# Calculated formation energy and mean nearest-neighbour distance of crystals that contain gold

For 17 crystals that contain gold, the formation energy and mean nearest-neighbour distance were calculated with LDA. The calculations were performed with GPAW 26.7.0, and the results are collected in the table. The column for the mean atomic mass contains no calculated results, since this quantity is determined by the formula.

| crystal | structure | formation energy (eV/atom) | mean atomic mass (u) | mean nearest-neighbour distance (Å) |
|---|---|---|---|---|
| AuBi3 | Fm-3m | 0.1726 | 206.0 | 3.24 |
| RbSrAu10 | P6/mmm | -0.3096 | 178.6 | 2.86 |
| HfAu2Sn | Heusler | -0.3470 | 172.8 | 2.91 |
| InAgAu2 | P3m1 | -0.0123 | 154.2 | 2.83 |
| AuPdSnSb | P3m1 | -0.3452 | 136.0 | 2.73 |
| TiGaAu2 | Heusler | -0.3865 | 127.9 | 2.75 |
| AuRh3 | Cu3Au type | 0.2206 | 126.4 | 2.72 |
| CuAuSn2 | R-3 | -0.1500 | 124.5 | 2.60 |
| Ba2AgAuAs2 | P-6m2 | -0.8839 | 121.6 | 2.87 |
| Nb6AuPt | Pm-3 | -0.2896 | 118.7 | 2.60 |
| GaAuTeSe | I2_12_12_1 | -0.2287 | 118.3 | 2.52 |
| AuSe3 | P4/mmm | 0.0481 | 108.5 | 2.57 |
| Au2Cl3 | R-3c | -0.1699 | 100.1 | 2.57 |
| AuGe4 | Ccce | 0.0859 | 97.5 | 2.60 |
| AlAuSe2 | P-3m1 | -0.2909 | 95.5 | 2.63 |
| InAuS2 | P3m1 | -0.2987 | 94.0 | 2.44 |
| Ni3Au | Cu3Au type | 0.1110 | 93.3 | 2.55 |

The mean nearest-neighbour distance ranges from 2.44 Å for InAuS2 to 3.24 Å for AuBi3. Where the mean atomic mass is higher, the mean nearest-neighbour distance is mostly larger too. This trend is not followed by AuPdSnSb and Ba2AgAuAs2. For AuPdSnSb, the mean atomic mass is 136.0 u and the mean nearest-neighbour distance is 2.73 Å, while for Ba2AgAuAs2 they are 121.6 u and 2.87 Å. Thus the mean atomic mass of AuPdSnSb is higher, but its mean nearest-neighbour distance is smaller.